The table lists the density and mean nearest-neighbour distance of 21 crystals that contain silicon, calculated with PET-OMAD-S in UPET 0.3.1. The mean atomic mass column reflects the formula of each crystal, not a computed value.

```
crystal              mean atomic mass (u)  density (g/cm³)  mean nearest-neighbour distance (Å)
Pt2SiGe (Pmma)                        123           13.499                                 2.48
Lu2Ru2SiGe (Pmn2_1)                   109           10.566                                 2.58
WSiGe (Cmcm)                           95           11.133                                 2.63
In4SiPbP4 (Amm2)                       82            5.853                                 2.52
LuNbSi2 (Pmc2_1)                       81            7.991                                 2.55
Ti4IrW3Si8 (Pm)                        72            8.573                                 2.47
RuSi (Pnma)                            65            8.108                                 2.43
AlRu2Si (P4/mmm)                       64            8.487                                 2.54
Si2GeSn (Pmma)                         62            4.312                                 2.45
Si6GeSn4C (P-4m2)                      61            4.494                                 2.40
Ti2CdSi (I4/mmm)                       59            6.177                                 2.75
Mo2SiC (P-6m2)                         58            7.878                                 2.28
Sr3Ga3Si2GeH3 (R3)                     50            4.589                                 2.10
TiVSiGe (Cmm2)                         50            5.883                                 2.49
SiSnS3 (R3c)                           49            3.127                                 2.21
KNaSiAs2 (Ima2)                        48            2.987                                 2.71
HfSi2Ge2SnN8 (P1)                      44            6.210                                 1.80
Si2Ge (Imm2)                           43            3.429                                 2.37
SiGeSn2O8 (Pmmm)                       39            6.151                                 1.90
SiGe3O8 (P2)                           31            5.860                                 1.83
Mg2SiO4 (I4/mmm)                       20            3.638                                 1.81
```

The mean nearest-neighbour distance ranges from 1.80 Å for HfSi2Ge2SnN8 up to 2.75 Å for Ti2CdSi. A higher mean atomic mass usually goes with a larger mean nearest-neighbour distance in this set.

RuSi and KNaSiAs2 go the other way. RuSi has the higher mean atomic mass, 65 u against 48 u, and still its mean nearest-neighbour distance is smaller, 2.43 Å against 2.71 Å. Ti2CdSi and Pt2SiGe form another counterexample. Pt2SiGe carries the higher mean atomic mass of the two, 123 u to 59 u, yet Pt2SiGe ends up with a smaller mean nearest-neighbour distance, 2.48 Å versus 2.75 Å.